We ran PBEsol calculations in SIESTA for 8 crystals of space group Fmm2 that contain arsenic. The table gives the resulting lattice parameter a and formation energy for each of them.

| crystal | a (Å) | formation energy (eV/atom) |
|---|---|---|
| Na3SbAs2Cl2 | 9.2095 | -0.7557 |
| Na3SbAs2Br2 | 9.3678 | -0.6761 |
| Na3SbAs2I2 | 10.2669 | -0.5220 |
| Mg6BiSbAs2 | 8.7916 | -0.3770 |
| Al2Ga2BiAs3 | 8.2962 | -0.2403 |
| Ga3InAs2N2 | 7.2469 | -0.1540 |
| GaIn3As2N2 | 7.5495 | -0.0439 |
| Al2Ga2Bi3As | 8.7700 | -0.0190 |

On the whole, the lattice parameter a and the formation energy run against each other: where the lattice parameter a is larger, the formation energy tends to be lower. Not every crystal fits, though. Na3SbAs2I2 has a lattice parameter a of 10.2669 Å against 9.2095 Å for Na3SbAs2Cl2, but its formation energy, at -0.5220 eV/atom, is higher than the -0.7557 eV/atom of Na3SbAs2Cl2. Take Mg6BiSbAs2 and Al2Ga2Bi3As. Their lattice parameter a is almost the same, 8.7916 Å and 8.7700 Å, but the formation energy comes out clearly different, -0.3770 eV/atom and -0.0190 eV/atom.